Crystals of space group P-3m1 compared by elastic constant C13 and volume per atom

Using Quantum ESPRESSO with PBE, elastic constant C13 and volume per atom were calculated for 10 crystals of space group P-3m1. The table gives the results.

| crystal | C13 (GPa) | volume per atom (Å³) |
|---|---|---|
| Ti3CN2 | 149 | 9.78 |
| Lu2O3 | 102 | 12.48 |
| AlIn2N3 | 83 | 11.45 |
| Ca2PbF6 | 57 | 15.28 |
| Li2ZrN2 | 54 | 10.22 |
| CdSn2S3 | 45 | 23.66 |
| KTlCl2 | 13 | 33.48 |
| NaAu3Se2 | 11 | 28.01 |
| KTlI2 | 9 | 45.70 |
| Rb2LiFeF6 | 6 | 16.41 |

Broadly, where the elastic constant C13 is higher, the volume per atom is smaller. Compare KTlCl2 with Rb2LiFeF6. The elastic constant C13 of KTlCl2 is 13 GPa, that of Rb2LiFeF6 6 GPa, and yet the volume per atom of KTlCl2 (33.48 Å³) is larger than that of Rb2LiFeF6 (16.41 Å³). Here too the tendency breaks down. With 102 GPa, Lu2O3 has a higher elastic constant C13 than Li2ZrN2 (54 GPa). Its volume per atom of 12.48 Å³ is nonetheless larger than the 10.22 Å³ found for Li2ZrN2. The 3 crystals that contain nitrogen have a mean elastic constant C13 of 95 GPa. The others average 35 GPa.